The table lists 16 crystals of space group Cm that contain phosphorus with their band gaps, calculated with PBE in CP2K 2026.2. The crystal structures had been relaxed beforehand with r2SCAN. The mean atomic mass is not a calculated result. It follows from the formula. Whether each of these crystals can actually be made is not established by such calculations, and some are known only on paper.

```
crystal        band gap (eV)  mean atomic mass (u)
Al12SbAs2P9            1.005                 36.42
Al12Sb2AsP9            0.598                 38.37
GaAlP2                 0.749                 39.66
Al2Ga3InP6             0.626                 46.98
Al6SbAs3P2             0.886                 47.53
AlGa3In2P6             0.596                 54.30
Al5InSbAs3P2           0.883                 54.85
Ga6As3P2N              0.000                 59.92
Al5In2As6P             1.239                 60.36
GaInP2                 0.560                 61.62
Al4In2SbAs3P2          0.809                 62.17
Nb8As3P5               0.000                 70.18
Nb2AsP                 0.000                 72.93
AlIn5SbAs3P2           0.000                 84.13
In6SbAs3P2             0.000                 91.45
TaNbAsP                0.000                 94.94
```

A higher mean atomic mass tends to go with a smaller band gap, though not in every case. Al5In2As6P and Al12Sb2AsP9 run against this. Al5In2As6P has the higher mean atomic mass (60.36 u against 38.37 u), but its band gap, 1.239 eV, is larger than the 0.598 eV of Al12Sb2AsP9. The 10 crystals that contain aluminium have a mean band gap of 0.739 eV, the others one of 0.093 eV. For Ga6As3P2N and Al5In2As6P, the mean atomic masses nearly coincide at 59.92 u and 60.36 u, whereas the band gap is 0.000 eV for Ga6As3P2N and 1.239 eV for Al5In2As6P.